### Mean nearest-neighbour distance, density of states near the Fermi level, surface energy and work function of films with (001) faces

The table lists the mean nearest-neighbour distance, density of states near the Fermi level, surface energy and work function of 14 films with (001) faces, as calculated with PBEsol in VASP.

\begin{tabular}{lrrrrrr}
\hline
crystal & crystal structure & film & mean nearest-neighbour distance (Å) & DOS within 0.2 eV of the Fermi level (states/eV per atom) & surface energy (J/m²) & work function (eV) \\
\hline
NiRuMo(001) & C2/m & 18.0 Å & 2.53 & 1.07 & 3.3 & 4.90 \\
Co2C(001) & Pnnm & 11.4 Å & 1.85 & 1.25 & 3.2 & 5.20 \\
Ti2N(001) & rutile & 6.0 Å & 1.97 & 1.10 & 3.0 & 3.18 \\
Co(001) & fcc & 19.3 Å & 2.43 & 1.14 & 2.9 & 4.77 \\
CoNiB2(001) & P2\_1/m & 16.0 Å & 1.92 & 0.48 & 2.6 & 4.70 \\
CoRuSi2(001) & P2\_1 & 4.6 Å & 2.33 & 0.73 & 2.2 & 4.66 \\
Ni2Cu2Ru(001) & C2/m & 12.2 Å & 2.46 & 1.18 & 2.1 & 4.57 \\
PdSi(001) & Pnma & 6.1 Å & 2.41 & 0.46 & 1.8 & 4.58 \\
Zr(001) & fcc & 8.9 Å & 3.06 & 1.80 & 1.6 & 4.03 \\
TiRuO4(001) & P2\_1/c & 4.9 Å & 1.85 & 0.37 & 1.3 & 5.65 \\
Al2Cu(001) & Immm & 16.6 Å & 2.67 & 0.33 & 1.1 & 4.20 \\
Al3Ag(001) & C2/m & 9.6 Å & 2.72 & 0.37 & 1.0 & 4.14 \\
ScBi(001) & rock salt & 12.0 Å & 2.93 & 0.21 & 0.6 & 4.24 \\
Li(001) & fcc & 17.2 Å & 3.04 & 0.52 & 0.5 & 3.17 \\
\hline
\end{tabular}

The largest work function in the table is found for TiRuO4(001) (5.65 eV), the smallest for Li(001) (3.17 eV). As a rule, crystals whose mean nearest-neighbour distance is larger have a smaller work function. An exception is formed by NiRuMo(001) and Ti2N(001): NiRuMo(001) has the larger mean nearest-neighbour distance (2.53 Å against 1.97 Å), yet its work function is larger (4.90 eV against 3.18 eV).